# Calculated volume per atom and formation energy for crystals of two elements

Below are calculated values of the volume per atom and formation energy for 12 crystals of two elements, obtained with SevenNet-l3i5+D3(BJ) in SevenNet 0.13.0. Unlike the other columns, the mean atomic mass comes straight from the chemical formula and was not calculated.

```
crystal     structure  volume per atom (Å³)  formation energy (eV/atom)  mean atomic mass (u)
SiSn             Pmma                 26.48                        0.12                 73.40
Ge3N4           Fd-3m                 10.07                       −0.13                 39.13
RbN3           P4/mmm                 19.56                       −0.27                 31.87
Bi2Se3           R-3m                 28.26                       −0.41                130.97
CdI2              R3m                 35.50                       −0.86                122.07
Rb2S     antifluorite                 38.57                       −1.13                 67.67
Nb2O5            P2/m                 14.27                       −2.48                 37.97
TiO2         P6_3/mmc                 24.61                       −2.91                 26.62
HfO2            Fd-3m                 30.34                       −3.20                 70.16
BeF2           P6_222                 12.30                       −3.26                 15.67
BeF2           P3_121                 10.95                       −3.27                 15.67
Y2O3            P-3m1                 13.64                       −3.59                 45.16
```

The volume per atom is largest for Rb2S (38.57 Å³) and smallest for Ge3N4 (10.07 Å³). As a rule, though not in every case, the crystals with a larger volume per atom are also those with a higher mean atomic mass.

Rb2S and Bi2Se3 run against this tendency. Although the volume per atom of Rb2S is larger, 38.57 Å³ as against 28.26 Å³, its mean atomic mass (67.67 u) is lower than that of Bi2Se3 (130.97 u). TiO2 likewise breaks the pattern when set beside Ge3N4. With 24.61 Å³, its volume per atom is larger than the 10.07 Å³ of Ge3N4, but its mean atomic mass (26.62 u) is lower than that of Ge3N4 (39.13 u).